Computed distance to the site's neighbours and change in volume per atom for selected point defects in crystals that contain nitrogen

For this exercise, the distance to the site's neighbours and change in volume per atom of 13 point defects in crystals that contain nitrogen were calculated with PET-MAD-S 1.6+D3(BJ), using UPET 0.3.1, and collected in the table below.

| crystal | crystal structure | defect | mean distance to neighbours (Å) | change in volume (%) |
|---|---|---|---|---|
| Sc3In2N5 | R-3m | 6.67% S | 2.4958 | 3.958 |
| Y2Sc3N5 | Immm | 20% C | 2.3552 | 2.573 |
| Ta3NbN4 | Cmm2 | 12.5% S | 2.3395 | 5.711 |
| Ga2In2AsPN2 | Pm | Si-doped, cell of 24 atoms | 2.3394 | 5.148 |
| Sc2InN3 | Immm | 25% Zr | 2.2482 | 1.986 |
| GaIn3N4 | Cm | Cd-doped, +1.2% biaxial strain in the (001) plane, cell of 32 atoms | 2.2418 | 1.237 |
| HfNCl | R-3m | O-doped, +1.6% biaxial strain in the (0001) plane, cell of 24 atoms | 2.1804 | -0.254 |
| Y3Al2GaIn2N8 | Cm | Ti-doped, cell of 32 atoms | 2.1635 | -2.868 |
| In6As5N | P31m | Sn-doped, cell of 36 atoms | 2.1409 | 0.308 |
| Al2PN | P3m1 | Ga-doped, cell of 36 atoms | 2.1188 | 0.362 |
| ScAlN2 | R-3m | Si-doped, cell of 28 atoms | 1.9851 | -0.775 |
| Ga2In5N7 | R3m | 6.67% Ge | 1.8969 | -1.580 |
| GaAlN2 | P3m1 | Ge-doped, cell of 32 atoms | 1.8881 | 0.292 |

- In this set, the distance to the site's neighbours ranged from 1.8881 Å for Ge-doped GaAlN2 to 2.4958 Å for Sc3In2N5 with 6.67% S.
- As a rule, though not without exceptions, the crystals with the larger change in volume per atom were also those with the larger distance to the site's neighbours.
- One exception was Ge-doped GaAlN2. Its change in volume per atom of 0.292 % was larger than the -2.868 % of Ti-doped Y3Al2GaIn2N8, but its distance to the site's neighbours of 1.8881 Å was smaller than the 2.1635 Å of Ti-doped Y3Al2GaIn2N8.